## Computed density of states near the Fermi level, lattice parameter a, Fermi velocity and density across crystals of the Cu3Au type

Calculations with RPBE in SIESTA 5.4.2 provided the density of states near the Fermi level, lattice parameter a, Fermi velocity and density of 6 crystals of the Cu3Au type, which are summarized in the table below.

| crystal | DOS within 0.2 eV of the Fermi level (states/eV per atom) | a (Å) | mean Fermi velocity (×10⁵ m/s) | density (g/cm³) |
|---|---|---|---|---|
| NbRu3 | 1.17 | 3.92 | 4.68 | 10.953 |
| NbIr3 | 0.41 | 3.93 | 5.88 | 18.262 |
| NbCo3 | 1.11 | 3.67 | 2.41 | 9.087 |
| PdPt3 | 1.87 | 3.98 | 2.97 | 18.208 |
| NbNi3 | 1.65 | 3.71 | 1.53 | 8.726 |
| NbRh3 | 0.62 | 3.92 | 4.91 | 11.107 |

There is a general tendency for the lattice parameter a to be larger in crystals whose density is higher. An exception is found in NbIr3 and PdPt3. The density is 18.262 g/cm³ for NbIr3 and 18.208 g/cm³ for PdPt3, so NbIr3 has the higher density, while its lattice parameter a, 3.93 Å, is smaller than that of PdPt3, 3.98 Å. For NbCo3 3.67 Å, NbRh3 3.92 Å, NbIr3 3.93 Å, where a single element is exchanged for heavier members of its group, each step raises the lattice parameter a. The largest lattice parameter a in the table belongs to PdPt3, at 3.98 Å, and the smallest to NbCo3, at 3.67 Å.